**Indium-doped crystals that contain germanium: change in volume per atom and distance to the site's neighbours**

For 6 indium-doped crystals that contain germanium, we compute the change in volume per atom and distance to the site's neighbours with PBE, using GPAW 26.7.0, and collect the results in the table below.

| crystal | crystal structure | defect | change in volume (%) | mean distance to neighbours (Å) |
|---|---|---|---|---|
| MgGeN2 | P3m1 | In-doped, cell of 36 atoms | 1.7 | 2.064 |
| Si3Ge2 | R-3m | In-doped, cell of 30 atoms | 1.4 | 2.574 |
| SiGe3 | P-4m2 | In-doped, cell of 32 atoms | 1.9 | 2.600 |
| Si3Ge11 | R3m | In-doped, cell of 42 atoms | 1.4 | 2.605 |
| Si3Ge | R-3 | In-doped, cell of 32 atoms | 1.2 | 2.653 |
| GeSn2Te2Se | P3m1 | In-doped, cell of 24 atoms | -0.9 | 3.202 |

Most crystals follow one pattern here: the larger the distance to the site's neighbours, the smaller the change in volume per atom. The trend breaks for In-doped SiGe3 and In-doped MgGeN2. Although the distance to the site's neighbours of In-doped SiGe3 is larger (2.600 Å, compared with 2.064 Å for In-doped MgGeN2), the change in volume per atom of In-doped SiGe3 is larger (1.9 %, compared with 1.7 %). At 3.202 Å, the distance to the site's neighbours of In-doped GeSn2Te2Se is the largest distance to the site's neighbours in the table. The smallest distance to the site's neighbours belongs to In-doped MgGeN2, with 2.064 Å.